# Computed maximum shift of a host atom, maximum atomic spin moment, outward shift of the neighbours and gap between filled and empty levels for a set of gallium vacancies in crystals that contain nitrogen

In this example we consider 8 gallium vacancies in crystals that contain nitrogen. For each of them the maximum shift of a host atom, maximum atomic spin moment, outward shift of the neighbours and gap between filled and empty levels were calculated at the PBEsol level using the unnamed plane-wave code, and the results are collected in the following table.

| crystal | crystal structure | defect | max. shift of a host atom (Å) | max. spin moment of an atom (μB) | mean outward shift of neighbours (Å) | gap between filled and empty levels (eV) |
|---|---|---|---|---|---|---|
| GaAlN2 | Cm | Ga vacancy (site 1 of 3), cell of 35 atoms | 0.19 | 0.44 | 0.16 | 0.24 |
| ScAl3Ga2N6 | Cm | Ga vacancy (site 1 of 2), cell of 35 atoms | 0.27 | 0.45 | 0.18 | 0.20 |
| AlGa2N3 | Imm2 | Ga vacancy, cell of 29 atoms | 0.19 | 0.44 | 0.18 | 0.38 |
| GaN | zinc blende | Ga vacancy, cell of 31 atoms | 0.19 | 0.44 | 0.19 | 0.29 |
| Ga3AlN4 | Cm | Ga vacancy (site 2 of 3), cell of 31 atoms | 0.22 | 0.51 | 0.19 | 0.00 |
| Al2GaInN4 | Cm | Ga vacancy (site 2 of 2), cell of 31 atoms | 0.23 | 0.49 | 0.21 | 0.00 |
| Ga2InN3 | Cm | Ga vacancy (site 1 of 4), cell of 23 atoms | 0.23 | 0.54 | 0.21 | 0.00 |
| GaInN2 | P-4m2 | Ga vacancy, −0.5% biaxial strain in the (001) plane, cell of 31 atoms | 0.32 | 0.42 | 0.32 | 0.04 |

The 3 crystals that contain indium have a mean gap between filled and empty levels of 0.01 eV, while the others have a mean of 0.22 eV. The table suggests an inverse connection between maximum atomic spin moment and gap between filled and empty levels. Crystals with a larger maximum atomic spin moment usually show a smaller gap between filled and empty levels. Not every crystal fits this picture. For the Ga vacancy in GaAlN2 the maximum atomic spin moment is 0.44 μB, which is larger than the 0.42 μB of the Ga vacancy in GaInN2, but for the Ga vacancy in GaInN2 the gap between filled and empty levels is 0.04 eV, and that of the Ga vacancy in GaAlN2, 0.24 eV, is larger.